The table below lists the formation energy, density, effective electron mass and minimum direct gap of 10 crystals of three elements, calculated with r2SCAN in VASP 6.6.1.

```
crystal    structure  formation energy (eV/atom)  density (g/cm³)  electron mass (mₑ)  minimum direct gap (eV)
Ge3SnO8           P2                       -1.82              6.5                0.22                    2.374
HfSnO4      P2_12_12                       -2.88              8.3                0.40                    3.824
Ga4InN5         R-3m                       -0.11              7.7                0.24                    1.452
Zr3HfS8        P-4m2                       -1.57              4.7                0.24                    1.188
CsPbI3          Pnma                       -1.35              5.1                0.54                    2.921
Al7As5P2         R3m                       -0.66              3.3                0.32                    2.662
HfWO5           I4mm                       -2.79              5.5                0.48                    1.946
CaTiO3          Pnma                       -3.49              4.0                0.77                    2.842
Li7BiO6           R3                       -1.87              4.3                0.81                    2.793
Al2In3As5         Cm                       -0.48              4.9                0.07                    0.934
```

In general, the larger the effective electron mass, the larger the minimum direct gap, although the trend is not strict. The trend does not hold for every pair. Li7BiO6 has the larger effective electron mass (0.81 mₑ against 0.40 mₑ), yet its minimum direct gap is smaller than that of HfSnO4 (2.793 eV against 3.824 eV). The largest minimum direct gap in the table belongs to HfSnO4, with 3.824 eV. The smallest belongs to Al2In3As5, with 0.934 eV. Split the table into the 5 crystals that contain oxygen and the rest. The mean minimum direct gap is 2.756 eV for the first group and 1.831 eV for the second.